## A table of outward shift of the neighbours, maximum shift of a host atom and defect formation energy for germanium vacancies

Calculated outward shift of the neighbours, maximum shift of a host atom and defect formation energy are given for 13 germanium vacancies, using PBE as implemented in GPAW 26.7.0.

| crystal | crystal structure | defect | mean outward shift of neighbours (Å) | max. shift of a host atom (Å) | defect formation energy (eV) |
|---|---|---|---|---|---|
| Si3GeSn2 | P3m1 | Ge vacancy, cell of 23 atoms | -0.4 | 0.4 | 1.56 |
| Si6GeSn | R3m | Ge vacancy, cell of 31 atoms | -0.4 | 1.2 | 2.35 |
| Si3Ge2Sn | Imm2 | Ge vacancy (next to 2 Ge and 2 Sn), cell of 29 atoms | -0.4 | 0.5 | 1.47 |
| SiGe2 | Imm2 | Ge vacancy (next to 1 Ge and 3 Si), cell of 29 atoms | -0.3 | 0.4 | 3.27 |
| CaRu2Ge2 | I4/mmm | Ge vacancy, cell of 24 atoms | -0.3 | 0.3 | 3.65 |
| Si13Ge3 | Cm | Ge vacancy (site 3 of 3), cell of 31 atoms | -0.2 | 0.3 | 3.45 |
| SiGe | I-4m2 | Ge vacancy (next to 4 Si), cell of 29 atoms | -0.2 | 0.2 | 3.54 |
| SiGe7 | Cm | Ge vacancy (site 6 of 7), cell of 31 atoms | -0.2 | 0.4 | 2.17 |
| Si2Ge3SnN8 | Pm | Ge vacancy (site 3 of 3), cell of 27 atoms | -0.1 | 0.3 | 8.33 |
| LaMn2Ge2 | I4/mmm | Ge vacancy, cell of 24 atoms | 0.0 | 0.1 | 2.97 |
| Mg2GeSnO6 | R3 | Ge vacancy, cell of 39 atoms | 0.2 | 0.3 | 10.80 |
| Ge | P4_32_12 | Ge vacancy (site 1 of 2), cell of 23 atoms | 0.3 | 0.8 | 1.88 |
| Ge3C | P3m1 | Ge vacancy (next to 3 C), cell of 35 atoms | 0.4 | 0.6 | 1.01 |

- A higher defect formation energy mostly goes with a smaller maximum shift of a host atom, though not in every case.
- An exception is the Ge vacancy in CaRu2Ge2, whose defect formation energy of 3.65 eV exceeds that of the Ge vacancy in LaMn2Ge2 (2.97 eV), yet whose maximum shift of a host atom (0.3 Å) is larger than that of the Ge vacancy in LaMn2Ge2 (0.1 Å).
- With 1.2 Å, the maximum shift of a host atom of the Ge vacancy in Si6GeSn is the largest in the set. At the other end, the Ge vacancy in LaMn2Ge2 has 0.1 Å.